**Densities of crystals that contain molybdenum**

Below are the densities of 16 crystals that contain molybdenum. None of these numbers are measured. They come from rSCAN calculations done in VASP 6.6.1. The mean atomic mass in the table is not a calculated result. It follows directly from the formula.

| crystal | structure | density (g/cm³) | mean atomic mass (u) |
|---|---|---|---|
| AlMoN2 | P3m1 | 5.7 | 37.74 |
| TiMoN2 | P-6m2 | 7.3 | 42.96 |
| MoP2 | Cmc2_1 | 5.9 | 52.63 |
| MoB | Cmcm | 8.6 | 53.38 |
| Nb3MoN4 | P-6m2 | 8.5 | 53.84 |
| MoN | WC type | 9.1 | 54.98 |
| WMo2Si6 | C222 | 7.5 | 60.47 |
| V3Mo | Fm-3m | 7.5 | 62.19 |
| MoSiGe | P3_212 | 7.7 | 65.55 |
| VMo | CsCl type | 8.5 | 73.45 |
| WMoC2 | P-3m1 | 12.0 | 75.95 |
| WMoSiC | P3m1 | 10.6 | 79.97 |
| MoGe2 | P6_222 | 8.9 | 80.40 |
| TiTaMo6 | P4/mmm | 10.5 | 100.56 |
| WMo | CsCl type | 14.8 | 139.90 |
| Ta2WMo | Heusler | 16.0 | 160.42 |

The density and the mean atomic mass broadly move together here. A higher density usually means a higher mean atomic mass, though not in every case. MoB and V3Mo are a case where the trend breaks. Although MoB has the higher density, at 8.6 g/cm³ versus 7.5 g/cm³, its mean atomic mass is lower, at 53.38 u versus 62.19 u. Although V3Mo has the heavier atoms, it is less dense than MoB. This comes down to volume. Each atom in V3Mo occupies 13.804 Å³, compared with 10.317 Å³ in MoB, and the larger volume more than offsets the higher mass. A similar case is MoN against VMo. The density of MoN is higher (9.1 g/cm³ versus 8.5 g/cm³), but its mean atomic mass of 54.98 u is lower than the 73.45 u of VMo. The atoms of VMo are heavier than those of MoN, yet VMo is the less dense of the two. The reason is that they take up more room: the volume per atom is 14.269 Å³ for VMo against 10.072 Å³ for MoN. Since density is mean atomic mass over volume per atom, the extra volume outweighs the extra mass. The mean density is 12.2 g/cm³ for the 5 crystals that contain tungsten and 8.0 g/cm³ for all the others.